Crystals that contain oxygen: density and volume per atom

The density and volume per atom shown here for 10 crystals that contain oxygen were not measured but calculated, with PBEsol as implemented in the unnamed code. Values of the mean atomic mass were taken from the chemical formula and did not come from the calculations.

```
crystal            density (g/cm³)  volume per atom (Å³)  mean atomic mass (u)
HfO2 (R3)                     10.7                 10.85                    70
BiBrO (P4/nmm)                 8.0                 21.06                   102
La3Ni2O7 (I4/mmm)              7.5                 11.99                    54
SrRuO3 (I4/mcm)                6.6                 11.88                    47
SrO (Amm2)                     5.1                 17.00                    52
Ti3O4 (Amm2)                   4.9                  9.96                    30
TiO2 (P2_1/c)                  4.6                  9.54                    27
NaTiO2 (R-3m)                  4.1                 10.35                    26
TiO2 (anatase)                 3.9                 11.31                    27
MgO (WC type)                  3.4                  9.74                    20
```

Among these crystals, MgO had the lowest density (3.4 g/cm³) and HfO2 the highest (10.7 g/cm³). Crystals with a higher density generally also had a higher mean atomic mass. An exception to this tendency was HfO2: its density was higher than that of BiBrO (10.7 g/cm³ against 8.0 g/cm³), yet its mean atomic mass was lower (70 u against 102 u). BiBrO was less dense than HfO2 even though its atoms were heavier. The explanation was the volume per atom, which was 21.06 Å³ for BiBrO compared with 10.85 Å³ for HfO2. Separating the 4 crystals that contain titanium from the others gave a mean density of 4.4 g/cm³ for the former and 6.9 g/cm³ for the latter.